# Films that contain indium: band gap, mean nearest-neighbour distance and density of states near the Fermi level

In the following table, 7 films that contain indium are compared by their band gap, mean nearest-neighbour distance and density of states near the Fermi level. These values come from calculations with PBE in GPAW.

```
crystal	crystal structure	film	band gap (eV)	mean nearest-neighbour distance (Å)	DOS within 0.2 eV of the Fermi level (states/eV per atom)
MgIn(110)	P4/mmm	11.6 Å	0.000	3.17	0.5
In3Sn2(0001)	–	14 Å, Sn at the surface	0.000	3.33	0.5
TiInAs2(11-20)	P3m1	8.4 Å	0.000	2.58	0.6
ZnInNiSb(11-20)	P3m1	8.5 Å	0.000	2.55	0.6
LiIn2(0001)	CdI2 type	21.7 Å	0.000	3.03	0.4
ZrInCuBi(100)	P4/nmm	6.3 Å	0.000	2.87	0.6
MnInNi2(110)	Heusler	4.3 Å	0.000	2.51	0.7
```

Looking at the mean nearest-neighbour distance, the two ends of the range are In3Sn2(0001) with 3.33 Å and MnInNi2(110) with 2.51 Å. The mean nearest-neighbour distance and the density of states near the Fermi level tend to move in opposite directions, so a larger mean nearest-neighbour distance usually comes with a lower density of states near the Fermi level. In3Sn2(0001) and LiIn2(0001) go against this tendency. In3Sn2(0001) has the larger mean nearest-neighbour distance of the two (3.33 Å against 3.03 Å), but its density of states near the Fermi level (0.5 states/eV per atom) is higher than that of LiIn2(0001) (0.4 states/eV per atom).